Change in volume per atom and substitution energy of indium-doped crystals: calculated values

In the table, calculated values of the change in volume per atom and substitution energy are given for 17 indium-doped crystals. The calculations were performed with VASP 6.6.1 at the r2SCAN level.

| crystal | crystal structure | defect | change in volume (%) | substitution energy (eV) |
|---|---|---|---|---|
| AgSn2 | fluorite | In-doped, cell of 24 atoms | -0.372 | -0.3 |
| MgZn2CdS4 | P3m1 | In-doped, cell of 32 atoms | 1.028 | 1.3 |
| MgScGaO4 | R3m | In-doped, cell of 28 atoms | 3.654 | 4.6 |
| Al7CuRu8 | I4/mmm | In-doped, cell of 32 atoms | 1.698 | 2.1 |
| NaCdSb | Pnma | In-doped, cell of 24 atoms | 0.742 | 0.5 |
| Si3Ge3SnC | Pmm2 | In-doped, cell of 32 atoms | -1.321 | -0.2 |
| Sc5AlN6 | C2/m | In-doped, cell of 24 atoms | 0.933 | 4.8 |
| Ti2AlN | P6_3/mmc | In-doped, cell of 32 atoms | 1.179 | 0.4 |
| SnPb3S4 | P4/mmm | In-doped, cell of 32 atoms | -0.494 | 0.0 |
| Si3Ge2 | R-3m | In-doped, cell of 30 atoms | 1.491 | 0.9 |
| CaHg | CsCl type | In-doped, cell of 32 atoms | 0.512 | 0.0 |
| MgZn2O3 | R3 | In-doped, cell of 24 atoms | 3.623 | 1.4 |
| ZrHfTi2Si4 | P-1 | In-doped, cell of 32 atoms | 2.059 | 1.8 |
| TiSiC2 | P3m1 | In-doped, cell of 36 atoms | 1.317 | 3.6 |
| Cd4TeSe3 | P3m1 | In-doped, cell of 32 atoms | 1.109 | 0.9 |
| SiGe | I-4m2 | In-doped, cell of 30 atoms | 1.997 | 1.0 |
| CdO | rock salt | In-doped, cell of 32 atoms | 0.472 | -1.0 |

The substitution energy and the change in volume per atom are found to rise together in most cases. In-doped Sc5AlN6 goes against this: its substitution energy is higher than that of In-doped SiGe (4.8 eV against 1.0 eV), yet its change in volume per atom is smaller (0.933 % against 1.997 %). The 3 crystals that contain tin have a mean change in volume per atom of -0.729 %, while the mean for the others is 1.558 %.